Energy above the bulk, layer spacing and mean nearest-neighbour distance of sheets that contain bromine

Below are 11 sheets that contain bromine. For each, the energy above the bulk, layer spacing and mean nearest-neighbour distance are given. The values come from PBE+D3(BJ) calculations in VASP 6.6.1.

```
crystal         form  energy above the bulk (J/m²)  layer spacing (Å)  mean nearest-neighbour distance (Å)
GdYBr6      2 layers                         0.184               6.40                                 2.80
SbBr3       3 layers                         0.190               6.37                                 2.76
Mg2Br3Cl    2 layers                         0.206               6.26                                 2.60
CdBr2       3 layers                         0.212               6.34                                 2.80
LiCuBr2     4 layers                         0.305               5.21                                 2.48
Ti2BrN2F    2 layers                         0.343               7.14                                 2.10
ZrBr        2 layers                         0.353               9.35                                 2.77
AuBiAsBr    2 layers                         0.456               6.72                                 2.80
ZrAsBr      3 layers                         0.462               6.24                                 2.69
TaPtAs2Br2  2 layers                         0.490               6.88                                 2.59
TaAsBr      2 layers                         0.649               6.32                                 2.61
```

In this table the mean nearest-neighbour distance and the layer spacing show no clear relation. Same mean nearest-neighbour distance, nearly: 2.76 Å for SbBr3, 2.77 Å for ZrBr. The layer spacing, however, is 6.37 Å and 9.35 Å.